## Computed formation energies for crystals that contain tin

Calculations with rev-vdW-DF2 in VASP 6.6.1 provided the formation energies of the 10 crystals that contain tin listed here. Only the chemical formula is needed for the mean atomic mass, so it is not a result of the calculations.

| crystal | structure | formation energy (eV/atom) | mean atomic mass (u) |
|---|---|---|---|
| SnPbSe2 | Pmn2_1 | -0.50 | 121 |
| Sn4Te3Se5 | P3m1 | -0.12 | 104 |
| TaSnSe4 | P2/m | -0.54 | 103 |
| Sn4Se3S | Pm | -0.50 | 93 |
| CdSnPCl | P3m1 | -0.22 | 74 |
| SnO | Pbcm | -1.41 | 67 |
| ZnSn3O4 | C2/m | -1.27 | 61 |
| GeSnO2 | I4mm | -1.33 | 56 |
| Cu2ZnSnS4 | I-42m | -0.56 | 55 |
| Zr3SnS8 | Cm | -1.37 | 54 |

Of the crystals listed, Sn4Te3Se5 has the highest formation energy (-0.12 eV/atom) and SnO the lowest (-1.41 eV/atom). As a tendency, the formation energy is higher for the crystals with a higher mean atomic mass. SnO does not follow this tendency: its mean atomic mass is higher than that of Cu2ZnSnS4 (67 u compared with 55 u), yet its formation energy is lower (-1.41 eV/atom compared with -0.56 eV/atom). A similar mean atomic mass does not imply a similar formation energy: Cu2ZnSnS4 and Zr3SnS8 have 55 u and 54 u in the first, but -0.56 eV/atom and -1.37 eV/atom in the second.